### Table of outward shift of the neighbours and maximum shift of a host atom for point defects in crystals that contain aluminium

The following table covers 9 point defects in crystals that contain aluminium. The outward shift of the neighbours and maximum shift of a host atom given there were calculated in UPET with PET-OMat-S.

| crystal | crystal structure | defect | mean outward shift of neighbours (Å) | max. shift of a host atom (Å) |
|---|---|---|---|---|
| Al3Ni2 | P-3m1 | Al vacancy (6-fold site), cell of 29 atoms | 0.0 | 0.041 |
| Ti2AlNi2Sb | R3m | Ni-on-Ti antisite (site 2 of 2), cell of 24 atoms | 0.0 | 0.047 |
| GaAlP2 | Cm | Ga vacancy (site 2 of 2), cell of 31 atoms | −0.1 | 0.111 |
| TiNbAl6 | C2/m | Al vacancy (next to 8 Al, 3 Nb and 1 Ti), cell of 23 atoms | 0.0 | 0.115 |
| Al3Ga2InN6 | P3m1 | Ga vacancy (site 1 of 2), cell of 47 atoms | 0.2 | 0.190 |
| LuAlNiRe | F-43m | Lu-on-Re antisite, cell of 32 atoms | 0.2 | 0.217 |
| Al6GaAs7 | R3m | As vacancy (site 6 of 7), cell of 41 atoms | −0.2 | 0.238 |
| Al3InP4 | Amm2 | In vacancy, cell of 31 atoms | 0.2 | 0.791 |
| Al5Co | P2/m | Al vacancy (next to 10 Al and 2 Co), cell of 35 atoms | −0.1 | 2.031 |

The largest maximum shift of a host atom belongs to the Al vacancy in Al5Co (2.031 Å), and the smallest maximum shift of a host atom to the Al vacancy in Al3Ni2 (0.041 Å). I see no clear relation between the outward shift of the neighbours and the maximum shift of a host atom in this table.